Maximum atomic spin moment and band gap across crystals that contain bismuth

We calculate the maximum atomic spin moment and band gap of 6 crystals that contain bismuth with LAK, using VASP, and collect the results below. Unlike the other columns, the mean atomic mass follows from the formula rather than from the calculations.

| crystal | structure | max. spin moment of an atom (μB) | mean atomic mass (u) | band gap (eV) |
|---|---|---|---|---|
| Sr2RuBiO6 | Fm-3m | 2.3 | 58.1 | 0.71 |
| RbMnBi | P4/nmm | 4.4 | 116.5 | 0.55 |
| KMnBi | P4/nmm | 4.3 | 101.0 | 0.68 |
| BiFeO3 | cubic perovskite | 4.2 | 62.6 | 0.00 |
| CsMnBi | P4/nmm | 4.4 | 132.3 | 0.61 |
| Sr2FeBiO6 | Fm-3m | 4.1 | 53.6 | 0.20 |

The 3 crystals that contain oxygen have a mean maximum atomic spin moment of 3.5 μB, the others 4.4 μB. A larger maximum atomic spin moment usually goes with a higher mean atomic mass in this set. Compare Sr2FeBiO6 and Sr2RuBiO6. The maximum atomic spin moment of Sr2FeBiO6 is larger, 4.1 μB against 2.3 μB, yet its mean atomic mass of 53.6 u is lower than the 58.1 u of Sr2RuBiO6.